**Elastic constant C13 and density in crystals that contain silver**

The table below lists 12 crystals that contain silver. For each crystal it gives the elastic constant C13 and density. All values were calculated with MACE-MPA-0 in MACE.

| crystal | structure | C13 (GPa) | density (g/cm³) |
|---|---|---|---|
| Ag3Ir3Sb2 | P4mm | 86.01 | 13.386 |
| Cu2Ag2Au3Sn2 | P3m1 | 68.76 | 12.014 |
| NiAgRu6 | P-6m2 | 176.86 | 11.626 |
| Ag5Sn | R32 | 45.00 | 9.606 |
| InCuAg2 | P3m1 | 61.29 | 8.955 |
| LaAgBiSb | P4/nmm | 44.02 | 8.588 |
| TiCu2AgMo | I4mm | 110.89 | 8.435 |
| In5Ag | P4/mmm | 32.77 | 7.470 |
| LiInAg6O4 | R-3m | 47.11 | 6.186 |
| InAgGe2O6 | R-3 | 23.93 | 5.413 |
| ZnAg2SiSe4 | I-4 | 41.73 | 5.205 |
| ScAgPBr | R3m | -3.10 | 4.414 |

A pattern appears when we sort by density. As the density becomes higher, the elastic constant C13 mostly becomes higher. Some crystals may break the pattern. Here is one exception. The density of Ag5Sn is 9.606 g/cm³, and that of TiCu2AgMo is 8.435 g/cm³. So Ag5Sn has the higher density. But the elastic constant C13 of Ag5Sn is lower: 45.00 GPa, compared with 110.89 GPa for TiCu2AgMo.